**Mean nearest-neighbour distance and formation energy computed for crystals of space group P3m1**

The following table gives calculated mean nearest-neighbour distance and formation energy for 8 crystals of space group P3m1. The calculations used PET-OMat-S+D3(BJ) and were carried out with UPET. Unlike the other columns, the mean atomic mass is obtained from the formula alone.

```
crystal     mean atomic mass (u)  mean nearest-neighbour distance (Å)  formation energy (eV/atom)
Al5GaN6                     24.1                                 1.90                      −1.396
CaZn2SeS2                   52.3                                 2.40                      −1.099
SiSeS                       46.4                                 2.37                      −0.505
MgZn2CdS4                   49.5                                 2.37                      −0.958
Al2TeSe                     65.1                                 2.55                      −0.435
GaIn5N6                     60.7                                 2.11                      −0.105
MgSnN2                      42.8                                 2.05                      −0.411
Zn3CdTe2S2                  78.5                                 2.47                      −0.493
```

Al2TeSe shows the largest mean nearest-neighbour distance in the set, 2.55 Å, while Al5GaN6 shows the smallest, 1.90 Å. Across the table, the mean nearest-neighbour distance mostly rises with the mean atomic mass, though not in every case. One case that departs from this is GaIn5N6, whose mean atomic mass of 60.7 u exceeds the 46.4 u of SiSeS, while its mean nearest-neighbour distance of 2.11 Å is smaller than the 2.37 Å of SiSeS.